Using CP2K, the electron affinity, ionisation energy and minimum direct gap of the 18 films with (001) faces that contain oxygen collected in this table were computed with LDA. Structural relaxation had been carried out separately with PBE, prior to the calculations reported here.

| crystal | crystal structure | film | electron affinity (eV) | ionisation energy (eV) | minimum direct gap (eV) |
|---|---|---|---|---|---|
| KIO4(001) | I4_1/a | 9.7 Å | 5.255 | 7.889 | 2.6 |
| NaVO3(001) | C2/c | 5.6 Å | 4.436 | 7.486 | 3.1 |
| ZrO2(001) | I4_1/amd | 5.4 Å | 2.884 | 6.219 | 3.5 |
| MgGeO3(001) | C2/m | 17.8 Å | 5.082 | 7.198 | 2.2 |
| Mg2ZnO3(001) | Immm | 9.1 Å | 3.445 | 4.565 | 1.1 |
| ScAlO3(001) | C2/m | 12.8 Å | 2.760 | 6.456 | 3.9 |
| MgZnO2(001) | I4_1/amd | 6.5 Å | 3.838 | 4.957 | 2.5 |
| Al2O3(001) | C2/m | 22.0 Å | 4.192 | 6.870 | 2.7 |
| Ti3S2O4(001) | – | 9 Å, S at the surface | 5.670 | 6.211 | 0.6 |
| La2SO6(001) | C2/c | 12.1 Å | 1.093 | 5.141 | 4.3 |
| PbSeO3(001) | P2_1/m | 12.8 Å | 2.966 | 6.073 | 3.1 |
| ZrTiO4(001) | P2/c | 10.3 Å | 4.298 | 6.490 | 2.2 |
| MgTi2O5(001) | Cmcm | 10.1 Å | 4.396 | 6.438 | 2.5 |
| GaInO3(001) | C2/m | 17.9 Å | 6.520 | 6.873 | 0.4 |
| Na2SO4(001) | Fddd | 12.5 Å | 2.720 | 7.140 | 4.4 |
| TiO2(001) | – | 9 Å, O at the surface | 4.315 | 6.662 | 2.4 |
| MgTiO3(001) | C2/m | 17.8 Å | 6.344 | 8.389 | 2.0 |
| ScGaO3(001) | C2/m | 5.9 Å | 4.546 | 6.995 | 2.4 |

Crystals with a larger electron affinity tend to have a smaller minimum direct gap. This does not hold for KIO4(001) compared with Mg2ZnO3(001). With a larger electron affinity, 5.255 eV versus 3.445 eV, KIO4(001) nonetheless has a larger minimum direct gap, 2.6 eV versus 1.1 eV. Among these crystals, Na2SO4(001) has the largest minimum direct gap, 4.4 eV, and GaInO3(001) the smallest minimum direct gap, 0.4 eV.